We calculated the distance to the site's neighbours and change in volume per atom of 14 point defects in crystals that contain indium with PBE, using VASP 6.6.1, and collected the results in the table below.

```json
[
  {"crystal": "InTlTe2", "crystal structure": "I4/mcm", "defect": "Pb-doped, cell of 32 atoms", "mean distance to neighbours (Å)": 3.6074, "change in volume (%)": -1.76},
  {"crystal": "In", "crystal structure": "bcc", "defect": "Hg-doped, cell of 32 atoms", "mean distance to neighbours (Å)": 3.2489, "change in volume (%)": -0.36},
  {"crystal": "GaIn4Sb5", "crystal structure": "R3m", "defect": "6.67% Te", "mean distance to neighbours (Å)": 2.9806, "change in volume (%)": 1.31},
  {"crystal": "Al4InSb5", "crystal structure": "Imm2", "defect": "12.5% Ge", "mean distance to neighbours (Å)": 2.7654, "change in volume (%)": 1.13},
  {"crystal": "InAlSb2", "crystal structure": "R3m", "defect": "25% Si", "mean distance to neighbours (Å)": 2.7346, "change in volume (%)": 0.46},
  {"crystal": "AlInAs2", "crystal structure": "R3m", "defect": "12.5% Sn", "mean distance to neighbours (Å)": 2.7071, "change in volume (%)": 3.07},
  {"crystal": "In4SbP3", "crystal structure": "P-43m", "defect": "As-doped, cell of 32 atoms", "mean distance to neighbours (Å)": 2.6915, "change in volume (%)": 0.75},
  {"crystal": "InSb", "crystal structure": "zinc blende", "defect": "Ge-doped, cell of 32 atoms", "mean distance to neighbours (Å)": 2.6746, "change in volume (%)": -1.34},
  {"crystal": "In4AsP3", "crystal structure": "P-43m", "defect": "Si-doped, cell of 32 atoms", "mean distance to neighbours (Å)": 2.5864, "change in volume (%)": 0.45},
  {"crystal": "AlGaInP3", "crystal structure": "P3m1", "defect": "Zn-doped, cell of 24 atoms", "mean distance to neighbours (Å)": 2.4070, "change in volume (%)": -0.45},
  {"crystal": "Ga2InN3", "crystal structure": "P3m1", "defect": "P-doped, cell of 36 atoms", "mean distance to neighbours (Å)": 2.2840, "change in volume (%)": 3.43},
  {"crystal": "GaInO3", "crystal structure": "P6_3/mmc", "defect": "P-doped, cell of 30 atoms", "mean distance to neighbours (Å)": 2.2291, "change in volume (%)": 4.58},
  {"crystal": "AlIn5N6", "crystal structure": "R3", "defect": "C-doped, cell of 24 atoms", "mean distance to neighbours (Å)": 2.1570, "change in volume (%)": 0.92},
  {"crystal": "InN", "crystal structure": "wurtzite", "defect": "5.56% Sn", "mean distance to neighbours (Å)": 2.1185, "change in volume (%)": 0.28}
]
```

The distance to the site's neighbours is largest for Pb-doped InTlTe2 (3.6074 Å) and smallest for InN with 5.56% Sn (2.1185 Å). The change in volume per atom and the distance to the site's neighbours show no clear relation in this table.